Crystals of the WC type that contain cobalt: maximum atomic spin moment and degree of spin polarisation near the Fermi level

The table below gives the maximum atomic spin moment and degree of spin polarisation near the Fermi level of 6 crystals of the WC type that contain cobalt, calculated with PBE in CP2K.

| crystal | max. spin moment of an atom (μB) | degree of spin polarisation (%) |
|---|---|---|
| CoMo | 0.76 | 17 |
| AlCo | 0.81 | 30 |
| TaCo | 0.86 | 26 |
| CoAg | 1.93 | 66 |
| CoPd | 1.98 | 73 |
| FeCo | 2.55 | 76 |

- There is a general tendency for the maximum atomic spin moment to be larger where the degree of spin polarisation near the Fermi level is higher, although the pattern is not strict.
- An exception is AlCo compared with TaCo: although the degree of spin polarisation near the Fermi level of AlCo is higher (30 % against 26 %), its maximum atomic spin moment is smaller (0.81 μB against 0.86 μB).
- Of the crystals listed, FeCo has the largest maximum atomic spin moment, at 2.55 μB, and CoMo the smallest maximum atomic spin moment, at 0.76 μB.